Calculated defect formation energy and maximum shift of a host atom for antimony interstitials

This section reports calculated defect formation energy and maximum shift of a host atom for 9 antimony interstitials. All values come from PBE calculations carried out in VASP.

```
crystal      crystal structure                             defect  defect formation energy (eV)  max. shift of a host atom (Å)
Pd2BiSb                  P-6m2  Sb interstitial, cell of 33 atoms                         1.620                            2.6
MnPtSb            half-Heusler  Sb interstitial, cell of 25 atoms                         2.110                            2.6
Ga3Sb2As                  P3m1  Sb interstitial, cell of 25 atoms                         2.877                            1.9
Al3In2SbAs4                R3m  Sb interstitial, cell of 31 atoms                         3.270                            1.6
Ga2SbAs                  P-4m2  Sb interstitial, cell of 33 atoms                         2.842                            1.5
Al5GaSb6                  P3m1  Sb interstitial, cell of 37 atoms                         2.900                            1.5
Al3In2Sb5                  R3m  Sb interstitial, cell of 31 atoms                         2.449                            1.4
RuSb2                     Pnnm  Sb interstitial, cell of 25 atoms                         4.555                            1.2
LaSb                 rock salt  Sb interstitial, cell of 33 atoms                         5.205                            0.3
```

On balance, a higher defect formation energy goes with a smaller maximum shift of a host atom in this set. The Sb interstitial in Al3In2SbAs4 and the Sb interstitial in Al3In2Sb5 illustrate an exception: the defect formation energy of the Sb interstitial in Al3In2SbAs4 (3.270 eV) is higher than that of the Sb interstitial in Al3In2Sb5 (2.449 eV), but the maximum shift of a host atom of the Sb interstitial in Al3In2SbAs4 (1.6 Å) is larger than that of the Sb interstitial in Al3In2Sb5 (1.4 Å). The highest defect formation energy in the table belongs to the Sb interstitial in LaSb (5.205 eV). The lowest defect formation energy belongs to the Sb interstitial in Pd2BiSb (1.620 eV).

Energies are quoted for neutral defects and refer to atoms being exchanged with the pure elements.